**Point defects in crystals that contain sulfur compared by outward shift of the neighbours, defect formation energy and maximum shift of a host atom**

Calculations with PBEsol, run in VASP 6.6.1, provide the outward shift of the neighbours, defect formation energy and maximum shift of a host atom of the 13 point defects in crystals that contain sulfur in the table below.

| crystal | crystal structure | defect | mean outward shift of neighbours (Å) | defect formation energy (eV) | max. shift of a host atom (Å) |
|---|---|---|---|---|---|
| Pb6SeS5 | P-3m1 | S vacancy (site 3 of 3), cell of 35 atoms | −0.1 | 2.036 | 0.08 |
| Zn2Cd4Se3S3 | P3m1 | Se vacancy (next to 1 Cd and 3 Zn), cell of 35 atoms | −0.1 | 3.176 | 0.83 |
| Zr2SN2 | P6_3/mmc | N-on-S antisite, cell of 30 atoms | −0.1 | 3.904 | 0.13 |
| CrCuS2 | R3m | S-on-Cu antisite, +3% biaxial strain in the (0001) plane, cell of 28 atoms | 0.1 | 1.286 | 0.48 |
| Mg2Zn3SeS4 | R3m | Mg vacancy (next to 3 S and 1 Se), cell of 29 atoms | −0.2 | 5.432 | 0.20 |
| Mg6TeSe3S2 | P3m1 | Mg vacancy (next to 3 Se and 1 Te), cell of 47 atoms | −0.2 | 4.335 | 0.42 |
| PbSnS2 | Amm2 | Pb-on-S antisite (5-fold site), cell of 24 atoms | 0.1 | 2.607 | 0.17 |
| Sn3TeSeS | P3m1 | Sn vacancy (next to 3 S and 3 Se), cell of 23 atoms | 0.1 | 0.873 | 0.25 |
| SnPb3TeSe2S | Pmmm | Te-on-S antisite, cell of 32 atoms | 0.1 | 0.673 | 0.13 |
| MgPb3S4 | R-3m | S vacancy (next to 6 Pb), cell of 31 atoms | −0.1 | 2.027 | 0.10 |
| Sn2SO3 | R-3m | Sn vacancy (6-fold site), cell of 23 atoms | 0.4 | 9.834 | 0.40 |
| CdS | R3m | S vacancy, −0.75% biaxial strain in the (111) plane, cell of 31 atoms | −0.3 | 1.359 | 0.58 |
| InCo3SnS2 | R-3m | S-on-In antisite, cell of 28 atoms | −0.3 | 1.295 | 0.36 |

The smallest maximum shift of a host atom belongs to the S vacancy in Pb6SeS5 (0.08 Å), the largest maximum shift of a host atom to the Se vacancy in Zn2Cd4Se3S3 (0.83 Å). In this table, the maximum shift of a host atom and the outward shift of the neighbours show no clear relation.

All defects here carry no charge, and their energies assume that atoms are exchanged with the pure elements.